Table: densities for crystals that contain carbon

The table below lists the densities of 9 crystals that contain carbon, which I calculated with r2SCAN in the unnamed plane-wave code. The column with the mean atomic mass needs no calculation, since the formula already fixes it.

| crystal | density (g/cm³) | mean atomic mass (u) |
|---|---|---|
| BH12C3N (R3m) | 0.9 | 4 |
| Ge3C3N8 (Pm) | 4.6 | 26 |
| BeAs2C (P-4m2) | 4.9 | 43 |
| SnC3 (R3m) | 5.8 | 39 |
| LaC (rock salt) | 6.2 | 75 |
| Sn2C (P3m1) | 6.3 | 83 |
| CdSb2C (I-42d) | 6.4 | 92 |
| La2FeCo2C (Immm) | 7.2 | 77 |
| HfC (WC type) | 12.1 | 95 |

Where the mean atomic mass is higher, the density is mostly higher as well. Compare BeAs2C and SnC3. The mean atomic mass is 43 u for BeAs2C and 39 u for SnC3, the density 4.9 g/cm³ and 5.8 g/cm³. Here the crystal with the higher mean atomic mass has the lower density, contrary to the trend. The heavier atoms of BeAs2C would suggest a higher density, but they occupy more room (14.36 Å³ per atom against 11.00 Å³ for SnC3). That is what makes BeAs2C the less dense of the two.